### Defect formation energy and maximum shift of a host atom of point defects in crystals that contain antimony

For 14 point defects in crystals that contain antimony, defect formation energy and maximum shift of a host atom were calculated with PET-OMat-S using UPET 0.3.1. The results are tabulated below.

```
crystal      crystal structure                                                                         defect  defect formation energy (eV)  max. shift of a host atom (Å)
Ga3In3Sb4P2               C222                                      P vacancy (site 2 of 2), cell of 23 atoms                         1.688                            0.8
Mg3SbAs                   Pmm2                                                   As vacancy, cell of 29 atoms                         2.933                            0.3
AlSb                  wurtzite  Al-on-Sb antisite, +0.8% biaxial strain in the (0001) plane, cell of 36 atoms                         1.885                            0.1
GdSb                 rock salt                                              Gd interstitial, cell of 33 atoms                         5.015                            0.4
ScBiSb2Te6                   –                              Te vacancy (site 4 of 6), sheet, cell of 19 atoms                         1.981                            0.5
Al2GaSbAs2                P3m1                                            Sb-on-Ga antisite, cell of 24 atoms                         1.738                            0.2
AlGaSbAs                   R3m                                            Ga-on-Sb antisite, cell of 28 atoms                         1.555                            0.2
PdSbSe                   P2_13                                            Pd-on-Se antisite, cell of 24 atoms                         0.876                            0.6
Rb4FeSbCl12             P4/mmm                                              Sb interstitial, cell of 37 atoms                        -1.431                            0.9
Ni2SbAs                  P-6m2                                                   As vacancy, cell of 31 atoms                         1.417                            0.3
Ga2InSb3                  Imm2                    Ga-on-Sb antisite (next to 2 Ga and 2 In), cell of 30 atoms                         0.944                            0.3
Li6BiSb                   R-3m  Bi-on-Sb antisite, −0.5% biaxial strain in the (0001) plane, cell of 32 atoms                         0.473                            0.0
Ga4Sb3As                  Amm2                              As-on-Sb antisite (site 1 of 2), cell of 32 atoms                        -0.318                            0.1
MnPtSb            half-Heusler                                                   Pt vacancy, cell of 23 atoms                         1.986                            0.1
```

Across these crystals, the defect formation energy gives no clear indication of the maximum shift of a host atom. Similar defect formation energy does not mean similar maximum shift of a host atom: the Te vacancy in ScBiSb2Te6 and the Pt vacancy in MnPtSb have 1.981 eV and 1.986 eV, but 0.5 Å and 0.1 Å. The highest defect formation energy is found for the Gd interstitial in GdSb and the lowest defect formation energy for the Sb interstitial in Rb4FeSbCl12, at 5.015 eV and -1.431 eV. The defects are neutral, and their energies are for atoms exchanged with the pure elements.